# Surface energy and mean nearest-neighbour distance of films with (010) faces

Using UPET with PET-MAD-S 1.6, surface energy and mean nearest-neighbour distance were calculated for 12 films with (010) faces. The table gives the results.

| crystal | crystal structure | film | surface energy (J/m²) | mean nearest-neighbour distance (Å) |
|---|---|---|---|---|
| Sc2Ge2Te3Se2(010) | Cm | 8.5 Å | 0.24 | 2.6888 |
| SiO2(010) | Cc | 13.1 Å | 1.95 | 1.5835 |
| Ba2LaNbO6(010) | C2/m | 6.1 Å | 1.02 | 2.1276 |
| W2Si3Ge(010) | Amm2 | 4.6 Å | 2.09 | 2.5320 |
| Cu3Pt(010) | C2/m | 4.1 Å | 1.97 | 2.5052 |
| BiSb(010) | P2_1/m | 9.0 Å | 0.38 | 2.9040 |
| ZnBe2CdTe3Se(010) | Cm | 6.2 Å | 0.39 | 2.3831 |
| CdP2(010) | Pna2_1 | 5.5 Å | 0.79 | 2.3224 |
| AlBN2(010) | Cm | 6.7 Å | 2.18 | 1.5426 |
| TiO2(010) | Pbca | 13.8 Å | 1.18 | 1.8630 |
| PbCl2(010) | Pnma | 4.5 Å | 0.11 | 2.7647 |
| Rb2K3Cl5(010) | C2/m | 10.7 Å | 0.24 | 3.2296 |

Broadly, where the mean nearest-neighbour distance is larger, the surface energy is lower. Not every pair fits. W2Si3Ge(010) has 2.5320 Å for the mean nearest-neighbour distance and Ba2LaNbO6(010) has 2.1276 Å, but the surface energy of W2Si3Ge(010) (2.09 J/m²) is higher than that of Ba2LaNbO6(010) (1.02 J/m²). Between PbCl2(010) (0.11 J/m²) and AlBN2(010) (2.18 J/m²) lies the whole spread of surface energy in this table.